# Results for crystals of two elements: density of states near the Fermi level and maximum atomic spin moment

Calculations with optB86b-vdW in VASP 6.6.1 were carried out for 7 crystals of two elements. The table gives the resulting density of states near the Fermi level and maximum atomic spin moment. All calculations were performed on structures that had been relaxed beforehand with PBEsol.

| crystal | DOS within 0.2 eV of the Fermi level (states/eV per atom) | max. spin moment of an atom (μB) |
|---|---|---|
| ThCo5 (P6/mmm) | 1.59 | 1.30 |
| Fe3Si (P6_3/mmc) | 1.19 | 1.55 |
| FeCo3 (R-3m) | 1.15 | 2.22 |
| FeNi3 (R-3m) | 1.23 | 2.35 |
| Fe3Ni (Cmmm) | 1.13 | 2.38 |
| FeNi (C2/m) | 0.94 | 2.48 |
| Fe2Pt (R32) | 1.07 | 2.68 |

Crystals with a larger maximum atomic spin moment tend to have a lower density of states near the Fermi level, although the relation is not strict. One departure from the trend concerns FeNi3 and Fe3Si. With a maximum atomic spin moment of 2.35 μB, FeNi3 lies above Fe3Si at 1.55 μB, but its density of states near the Fermi level, 1.23 states/eV per atom, is higher than that of Fe3Si, 1.19 states/eV per atom. The mean maximum atomic spin moment is 2.40 μB for the 3 crystals that contain nickel and 1.94 μB for all other crystals in the table. The maximum atomic spin moment ranges from 1.30 μB for ThCo5 to 2.68 μB for Fe2Pt.